**Crystals of space group P3m1 that contain nitrogen: band gaps**

This section reports band gaps of 21 crystals of space group P3m1 that contain nitrogen, computed with PBE in FLEUR. The input structures were relaxed with LDA prior to this work. The mean atomic mass is not a calculated quantity. It follows directly from the chemical formula.

```
crystal     mean atomic mass (u)  band gap (eV)
GaB2PN2                     25.1            0.6
YAl4GaN6                    29.2            2.6
ScAlGaN3                    30.6            1.4
GaAlN2                      31.2            3.1
Al4GaInN6                   31.4            1.6
YScAlN3                     33.8            0.3
AlGa2N3                     34.7            2.5
Al2InN3                     35.1            1.3
ScGaN2                      35.7            2.3
ScAlInN3                    38.1            1.7
Al3GaIn2N6                  38.7            2.1
Sc2InN3                     41.1            1.9
TiMoCN                      42.5            0.0
Ga2InN3                     49.4            0.6
GaInN2                      53.1            0.5
ZrMoCN                      53.3            0.0
Ga5InSbN5                   54.6            0.0
TaNbVN3                     61.1            0.0
HfTiCN                      63.1            0.0
ZrHfMoN3                    67.9            0.0
GaBiN2                      76.7            0.0
```

Averaged over the 9 crystals that contain aluminium, the band gap is 1.8 eV, against 0.5 eV for the remaining crystals. A larger band gap mostly goes with a lower mean atomic mass in this set. A counterexample is ScGaN2 against GaB2PN2: its band gap is larger (2.3 eV against 0.6 eV), but its mean atomic mass of 35.7 u is higher than the 25.1 u of GaB2PN2.